**Values of band gaps in crystals of three elements**

Using VASP 6.6.1 and HSE06+D3, we obtained the band gaps of 15 crystals of three elements, listed in the table that follows. We include the mean atomic mass for reference. It is obtained from the formula, not computed.

```
crystal    structure  mean atomic mass (u)  band gap (eV)
H3C4O         P2_1/c                   8.4          3.796
HgH6C2        P2_1/c                  25.6          5.339
P4SeS5            P1                  36.3          3.088
Ga4Se3S           Cm                  68.5          2.113
Sn4TeS7         P3m1                  68.9          1.536
AuCN             R3m                  74.3          4.431
Al2Cd2Se5      P-3m1                  74.8          1.342
P2Te2Se         R-3m                  79.2          0.538
Pt3SnS8        P-3m1                  80.0          1.733
InSbS             Pm                  89.5          1.484
As2Te2Se        R-3m                  96.8          0.798
ZrHf3Se12         Cm                  98.4          1.119
Sb2TeSe2        R-3m                 105.8          0.816
Sb2Te2Se        R-3m                 115.5          0.303
Bi2Te2Se        R-3m                 150.4          0.644
```

On the whole, the band gap falls as the mean atomic mass rises. One departure concerns ZrHf3Se12 and P2Te2Se. With 98.4 u, ZrHf3Se12 has a higher mean atomic mass than P2Te2Se with 79.2 u, but its band gap is larger: 1.119 eV compared with 0.538 eV. Another case runs against the tendency as well. Although the mean atomic mass of AuCN (74.3 u) is higher than that of P4SeS5 (36.3 u), the band gap of AuCN is larger than that of P4SeS5, with 4.431 eV against 3.088 eV.